## Crystals of space group C2/m: band gap and net spin moment per atom

This table covers 6 crystals of space group C2/m. It gives their band gap and net spin moment per atom, calculated with HSEsol. The program was the unnamed code. A relaxation with rVV10 preceded these calculations.

```
crystal   band gap (eV)  net moment per atom (μB)
CdNiCl4            4.15                      0.33
CoCl2              3.88                      0.00
NiPS3              2.74                      0.00
Zr2MoSe6           0.00                      0.22
MoSn2Se6           0.00                      0.17
VPtSe2S2           0.00                      0.21
```

In this table the net spin moment per atom and the band gap show no clear relation.